## Computed Fermi velocities for crystals that contain copper

Listed below are 10 crystals that contain copper together with their Fermi velocities. These values were obtained from PW91 calculations in SIESTA 5.4.2. Structural relaxation was carried out in advance with PBE, not with the method used for the values reported here. The values of mean atomic mass were taken from the formulas and are not outputs of the calculations.

| crystal | mean atomic mass (u) | mean Fermi velocity (×10⁵ m/s) |
|---|---|---|
| CuO (P4_2/mmc) | 40 | 3.00 |
| GaCuO2 (P3m1) | 41 | 1.35 |
| ScInCu2 (Heusler) | 72 | 6.02 |
| CuPt (WC type) | 129 | 7.41 |
| TiZnNiCu (P4mm) | 59 | 3.05 |
| YInCu2 (Heusler) | 83 | 6.77 |
| TiCoCu2 (Pmmm) | 58 | 3.17 |
| LuInCu2 (Heusler) | 104 | 7.19 |
| LiTiNiCu (P4mm) | 44 | 3.28 |
| InCuO2 (P3m1) | 53 | 1.89 |

- At 7.41 ×10⁵ m/s, the Fermi velocity of CuPt is the highest in this set. That of GaCuO2, at 1.35 ×10⁵ m/s, is the lowest.
- As a rule, though not without exceptions, the crystals with the higher mean atomic mass are also those with the higher Fermi velocity.
- This does not hold for TiZnNiCu and LiTiNiCu. The mean atomic mass is 59 u for TiZnNiCu and 44 u for LiTiNiCu, whereas the Fermi velocity is 3.05 ×10⁵ m/s for TiZnNiCu and 3.28 ×10⁵ m/s for LiTiNiCu, so that the Fermi velocity of TiZnNiCu is lower.
- The 3 crystals that contain oxygen have a mean Fermi velocity of 2.08 ×10⁵ m/s, compared with 5.27 ×10⁵ m/s for the remaining crystals.